## Computed density and lattice parameter c for a set of crystals of space group C2/c that contain sulfur

Below we give the density and lattice parameter c for 7 crystals of space group C2/c that contain sulfur, as calculated with PET-MAD-S 1.6 in UPET. We derive the mean atomic mass from each formula, independently of the calculations.

\begin{tabular}{lrrr}
\hline
crystal & density (g/cm³) & c (Å) & mean atomic mass (u) \\
\hline
BaTiS4 & 3.10 & 5.76 & 52.2 \\
BaS2 & 3.74 & 9.07 & 67.2 \\
Mg2SeS & 3.47 & 6.54 & 39.9 \\
SbS2 & 4.22 & 6.60 & 62.0 \\
LaNbS4 & 4.22 & 6.21 & 60.0 \\
KSbS2 & 3.13 & 6.91 & 56.2 \\
InAuS3 & 6.11 & 7.37 & 81.6 \\
\hline
\end{tabular}

A higher density mostly goes with a higher mean atomic mass in this set. The trend does not hold for LaNbS4 and BaS2. Although the density of LaNbS4 is higher (4.22 g/cm³ against 3.74 g/cm³), its mean atomic mass is lower (60.0 u against 67.2 u). Although the atoms of BaS2 are heavier, BaS2 is the less dense of the two because they take up more room: its volume per atom is 29.797 Å³, against 23.631 Å³ for LaNbS4. Density is the mean atomic mass divided by the volume per atom. Of all entries, InAuS3 shows the highest density, at 6.11 g/cm³, while BaTiS4 shows the lowest density, at 3.10 g/cm³.